## Calculated ionisation energy and minimum direct gap of films that contain silicon

This table holds calculated ionisation energy and minimum direct gap for 6 films that contain silicon. The calculations used PBEsol+D3(BJ) and were run in GPAW. Before these calculations, all structures had been relaxed with PBEsol.

| crystal | crystal structure | film | ionisation energy (eV) | minimum direct gap (eV) |
|---|---|---|---|---|
| ZnSiN2(11-20) | P3m1 | 9.1 Å | 5.17 | 1.078 |
| MgSiAs2(110) | I-42d | 4.2 Å | 5.38 | 1.245 |
| SnSiO4(100) | Pmn2_1 | 5.9 Å | 7.54 | 1.429 |
| ZnSiO3(100) | C2/m | 11.8 Å | 6.42 | 1.522 |
| Si3N4(0001) | P6_3/m | 5.8 Å | 6.23 | 2.349 |
| SiO2(100) | rutile | 6.3 Å | 8.75 | 4.713 |

A larger minimum direct gap tends to go with a higher ionisation energy. This is a tendency, not a strict rule. An exception: Si3N4(0001) has a larger minimum direct gap than SnSiO4(100) (2.349 eV against 1.429 eV), yet its ionisation energy of 6.23 eV is lower than the 7.54 eV of SnSiO4(100). Of all crystals listed, SiO2(100) has the largest minimum direct gap (4.713 eV) and ZnSiN2(11-20) the smallest (1.078 eV).